**Maximum gap near the Fermi level, change in volume per atom and substitution energy of point defects in crystals that contain indium**

For 7 point defects in crystals that contain indium, the table gives the maximum gap near the Fermi level, change in volume per atom and substitution energy, as calculated with r2SCAN in the unnamed plane-wave code.

| crystal | crystal structure | defect | max. gap near the Fermi level (eV) | change in volume (%) | substitution energy (eV) |
|---|---|---|---|---|---|
| LiInSe2 | I4_1/amd | Te-doped, cell of 32 atoms | 0.520 | 1.8 | 0.809 |
| KInP2S7 | C2 | Ge-doped, cell of 33 atoms | 2.402 | 1.0 | 1.067 |
| InP | zinc blende | Lu-doped, cell of 32 atoms | 1.234 | 0.9 | -1.427 |
| La2ScInO6 | P2_1/c | Sn-doped, cell of 40 atoms | 3.722 | 0.9 | 2.036 |
| GaIn2AsP2 | Cm | Hg-doped, cell of 36 atoms | 0.730 | -0.2 | 1.656 |
| InAgS2 | I-42d | Cd-doped, cell of 32 atoms | 0.860 | -0.3 | 1.134 |
| InSb | zinc blende | Mo-doped, cell of 32 atoms | 0.310 | -1.0 | 3.052 |

Range of the change in volume per atom: from -1.0 % for Mo-doped InSb to 1.8 % for Te-doped LiInSe2. Crystals with a larger change in volume per atom mostly have a lower substitution energy. An exception: the change in volume per atom of Sn-doped La2ScInO6 is larger than that of Cd-doped InAgS2 (0.9 % against -0.3 %), but its substitution energy is higher (2.036 eV against 1.134 eV). The defects are neutral, and their energies are for atoms exchanged with the pure elements.